The values below are calculated with PBEsol in ABINIT and cover the degree of spin polarisation near the Fermi level, density of states near the Fermi level and maximum atomic spin moment of 6 crystals of three elements. Before these calculations, the crystal structures are relaxed with PBE.

\begin{tabular}{lrrrr}
\hline
crystal & structure & degree of spin polarisation (\%) & DOS within 0.2 eV of the Fermi level (states/eV per atom) & max. spin moment of an atom (μB) \\
\hline
CrCoGe2 & P2\_1 & 16 & 0.8 & 0.716 \\
MnRuSn4 & I422 & 24 & 0.5 & 2.800 \\
MnFeSn4 & I422 & 20 & 0.6 & 2.460 \\
TiFeSn & half-Heusler & 6 & 1.1 & 1.495 \\
FeNiB2 & Amm2 & 7 & 0.4 & 1.129 \\
CoBC & P-6m2 & 86 & 1.0 & 1.546 \\
\hline
\end{tabular}

Across the table, the density of states near the Fermi level does not follow the maximum atomic spin moment in any clear way. The highest density of states near the Fermi level belongs to TiFeSn, with 1.1 states/eV per atom. At the other end, the density of states near the Fermi level of FeNiB2 is lowest, with 0.4 states/eV per atom.